# Surface energy and mean nearest-neighbour distance of films with (100) faces

Here we turn to 18 films with (100) faces. Their surface energy and mean nearest-neighbour distance, as calculated with PET-OMAD-S in UPET, are listed in the table that follows.

| crystal | crystal structure | film | surface energy (J/m²) | mean nearest-neighbour distance (Å) |
|---|---|---|---|---|
| TaTe4(100) | P4/mcc | 13.0 Å | 0.10 | 2.8689 |
| VSbTe4(100) | Pmn2_1 | 7.2 Å | 0.28 | 2.6371 |
| SnSiO4(100) | I-4 | 7.9 Å | 0.39 | 1.6832 |
| InBi(100) | P4/nmm | 9.7 Å | 0.44 | 3.1520 |
| Al2Ga3Sb4As(100) | Imm2 | 4.3 Å | 0.51 | 2.5579 |
| AlIn4P5(100) | Imm2 | 6.2 Å | 0.78 | 2.4577 |
| TiPtSi2(100) | Pmn2_1 | 3.6 Å | 1.52 | 2.3853 |
| TiPtSiGe(100) | Pmn2_1 | 7.3 Å | 1.60 | 2.4557 |
| Hf4CN2(100) | I-4m2 | 6.8 Å | 1.64 | 2.1996 |
| WMoN2(100) | Pmm2 | 12.8 Å | 1.95 | 2.1238 |
| WSiGe(100) | C2/m | 16.0 Å | 1.98 | 2.6024 |
| ZrHfSi2(100) | Pmn2_1 | 7.5 Å | 2.00 | 2.5433 |
| PdPt(100) | P4/nmm | 8.2 Å | 2.05 | 2.6631 |
| Ti2Mo2CN(100) | I-4m2 | 6.3 Å | 2.12 | 2.0143 |
| TiCu(100) | P4/nmm | 4.6 Å | 2.32 | 2.5606 |
| HfTiMo2Si4(100) | C2/m | 18.8 Å | 2.41 | 2.4875 |
| TaV(100) | Cmmm | 4.8 Å | 2.59 | 2.5350 |
| TaMo(100) | Cmmm | 6.5 Å | 3.40 | 2.6435 |

Comparing the surface energy with the mean nearest-neighbour distance, we find no clear pattern connecting the two for these crystals. For the 4 crystals that contain molybdenum, the mean surface energy is 2.47 J/m², and for all the others it is 1.30 J/m².